The following table lists 7 crystals of space group P4/nmm together with their minimum direct gaps, values that were obtained from PBE calculations carried out in CP2K 2026.2. The crystal structures used in these calculations had previously been relaxed with PBE+D3(BJ). The column of mean atomic masses stands apart from the rest, as these values follow from the formula rather than from the calculations.

| crystal | mean atomic mass (u) | minimum direct gap (eV) |
|---|---|---|
| Bi2Te2O | 137.8 | 0.73 |
| Bi2Se2O | 118.4 | 0.75 |
| LaBiS2O | 85.6 | 0.87 |
| Bi2S2O | 99.6 | 0.87 |
| LuIO | 106.0 | 3.53 |
| LaIO | 93.9 | 3.67 |
| YIO | 77.3 | 3.71 |

Within this set, YIO has the largest minimum direct gap, at 3.71 eV, whereas Bi2Te2O has the smallest minimum direct gap, at 0.73 eV. Broadly speaking, the minimum direct gap falls as the mean atomic mass rises in this set, so that crystals with a higher mean atomic mass mostly show a smaller minimum direct gap. An exception can be seen in LuIO compared with LaBiS2O, since LuIO has a higher mean atomic mass (106.0 u as opposed to 85.6 u) but a larger minimum direct gap (3.53 eV as opposed to 0.87 eV).